For 7 films with (110) faces, the ionisation energy and minimum direct gap given here were calculated with PBE, using PySCF. The calculations start from structures that had been relaxed beforehand with PBEsol.

| crystal | crystal structure | film | ionisation energy (eV) | minimum direct gap (eV) |
|---|---|---|---|---|
| ZnS(110) | zinc blende | 15.2 Å | 6.0 | 2.37 |
| AlP(110) | – | 12 Å, P at the surface | 5.9 | 1.66 |
| BP(110) | – | 10 Å, P at the surface | 5.6 | 1.54 |
| GaIn2N3(110) | – | 11 Å, Ga at the surface | 5.5 | 0.42 |
| CdTe(110) | zinc blende | 13.9 Å | 5.2 | 1.33 |
| InP(110) | zinc blende | 10.4 Å | 5.2 | 1.19 |
| TiNiSn(110) | half-Heusler | 4.1 Å | 4.1 | 0.42 |

In general, the minimum direct gap tends to be larger where the ionisation energy is higher, though not in every case. GaIn2N3(110) goes against this trend. Its ionisation energy is higher than that of CdTe(110), 5.5 eV against 5.2 eV. Yet its minimum direct gap is smaller, 0.42 eV against 1.33 eV.